**Calculated density of states near the Fermi level and work function of films that contain nickel**

For 16 films that contain nickel we calculated the density of states near the Fermi level and work function with PBE+rVV10L, using VASP 6.6.1. The results are collected in the table below. The geometries were taken from earlier relaxations performed with PBE.

| crystal | crystal structure | film | DOS within 0.2 eV of the Fermi level (states/eV per atom) | work function (eV) |
|---|---|---|---|---|
| NiBi(10-10) | NiAs type | 14.5 Å | 0.791 | 4.197 |
| NiMoSi(110) | half-Heusler | 9.9 Å | 1.081 | 4.845 |
| Fe2NiRu(110) | – | 8 Å, Ni at the surface | 1.247 | 4.692 |
| CoNi3PtRu(100) | – | 13 Å, Ru at the surface | 1.411 | 5.134 |
| TiNiSi(100) | Pnma | 12.3 Å | 0.607 | 4.769 |
| NiRuGe2(100) | P2_1 | 14.3 Å | 0.465 | 4.482 |
| NiGe(100) | Pnma | 13.5 Å | 0.481 | 4.651 |
| CoNi3PdPt(100) | – | 13 Å, Pd at the surface | 1.399 | 4.967 |
| YNi2B2C(100) | I4/mmm | 5.3 Å | 0.542 | 4.134 |
| TiAl3Ni(001) | – | 10 Å, Ni at the surface | 0.829 | 4.666 |
| Ni2B(101) | I4/mcm | 6.5 Å | 0.677 | 4.937 |
| CoNi3Pt2(100) | – | 13 Å, Pt at the surface | 1.392 | 5.259 |
| Al6Ni2Cu4Pt3(001) | – | 13 Å, Ni at the surface | 0.316 | 4.280 |
| AlCoNi3Pt(100) | – | 13 Å, Al at the surface | 1.145 | 4.803 |
| Ni2SiGe(010) | P2_1/m | 6.9 Å | 0.463 | 4.716 |
| Al2NiPt(100) | Pmn2_1 | 4.1 Å | 0.530 | 4.756 |

Of the crystals considered, CoNi3PtRu(100) has the highest density of states near the Fermi level, at 1.411 states/eV per atom, whereas Al6Ni2Cu4Pt3(001), at 0.316 states/eV per atom, has the lowest. Broadly speaking, the density of states near the Fermi level follows the work function: where one is larger, the other is usually higher. This tendency is not without exceptions. Ni2SiGe(010) has a larger work function than NiBi(10-10) (4.716 eV against 4.197 eV), yet its density of states near the Fermi level is lower (0.463 states/eV per atom against 0.791 states/eV per atom). The 4 crystals that contain cobalt have a mean density of states near the Fermi level of 1.337 states/eV per atom, compared with 0.669 states/eV per atom for the remainder. The work function of CoNi3PdPt(100) (4.967 eV) is close to that of Ni2B(101) (4.937 eV), whereas their densities of states near the Fermi level differ appreciably (1.399 states/eV per atom and 0.677 states/eV per atom).